Computed defect formation energy, maximum shift of a host atom and outward shift of the neighbours of point defects in crystals that contain nitrogen

We calculated defect formation energy, maximum shift of a host atom and outward shift of the neighbours for 7 point defects in crystals that contain nitrogen with SevenNet-0+D3(BJ) in SevenNet 0.13.0, and the results are collected in the table below.

```
crystal	crystal structure	defect	defect formation energy (eV)	max. shift of a host atom (Å)	mean outward shift of neighbours (Å)
Al3NO3	R-3m	Al vacancy (next to 1 N and 3 O), cell of 27 atoms	9.821	0.136	0.117
Sc2Al3GaN6	Cm	Sc vacancy (site 1 of 2), cell of 35 atoms	9.510	0.186	0.042
Ca3BN3	P4/mmm	Ca vacancy (6-fold site), cell of 27 atoms	5.595	0.190	0.134
Sr2NCl	R-3m	Cl vacancy, +1% biaxial strain in the (0001) plane, cell of 27 atoms	4.720	0.030	0.030
Nb2VN3	Pmn2_1	Nb vacancy (site 1 of 2), cell of 23 atoms	3.287	0.166	0.065
NaTaN2	R-3m	Na vacancy, cell of 27 atoms	2.727	0.078	0.015
Al2GaBN4	Aem2	B-on-Al antisite (site 1 of 2), cell of 32 atoms	2.334	0.226	-0.192
```

For outward shift of the neighbours, the range runs from −0.192 Å for the B-on-Al antisite in Al2GaBN4 up to 0.134 Å for the Ca vacancy in Ca3BN3. In most cases a larger outward shift of the neighbours goes along with a higher defect formation energy. The trend breaks for the Ca vacancy in Ca3BN3 and the Al vacancy in Al3NO3. With 0.134 Å against 0.117 Å, the outward shift of the neighbours of the Ca vacancy in Ca3BN3 is larger, while its defect formation energy of 5.595 eV is lower than the 9.821 eV of the Al vacancy in Al3NO3. For the record, the defects carry no charge, and the energies assume atoms are exchanged with the pure elements.